## Films that contain indium compared by surface energy and mean nearest-neighbour distance

We calculated the surface energy and mean nearest-neighbour distance of 12 films that contain indium. The method was PET-OMAD-S, and the runs were done in UPET 0.3.1.

```
crystal,crystal structure,film,surface energy (J/m²),mean nearest-neighbour distance (Å)
InAlN2(100),Pna2_1,11.5 Å,1.723,1.91
AlGaInN3(100),C2/m,7.5 Å,2.034,2.01
YAlInN3(11-20),P3m1,4.8 Å,1.990,2.09
Ga2InP3(10-10),P6_3mc,3.4 Å,0.563,2.32
Al2In3As5(100),Imm2,4.2 Å,0.537,2.49
InAs(110),zinc blende,10.9 Å,0.524,2.62
LiInCuAu(110),F-43m,6.6 Å,0.859,2.63
InAg(11-20),P3m1,6.2 Å,0.579,2.77
InAu3(100),Pmmn,7.1 Å,0.798,2.90
InTe(001),rock salt,12.3 Å,0.190,3.01
GaIn2(001),I4/mmm,12.6 Å,0.447,3.07
InBi(100),P4/nmm,14.7 Å,0.445,3.15
```

AlGaInN3(100) has the highest surface energy here, 2.034 J/m². InTe(001) has the lowest, 0.190 J/m². Now compare the mean nearest-neighbour distance with the surface energy. Crystals whose mean nearest-neighbour distance is larger mostly have a lower surface energy. This is a tendency, not a strict rule. Compare LiInCuAu(110) with Ga2InP3(10-10). The mean nearest-neighbour distance is 2.63 Å for LiInCuAu(110) and 2.32 Å for Ga2InP3(10-10). The surface energy is 0.859 J/m² for LiInCuAu(110) and 0.563 J/m² for Ga2InP3(10-10). So here the trend breaks, since the surface energy of LiInCuAu(110) is higher.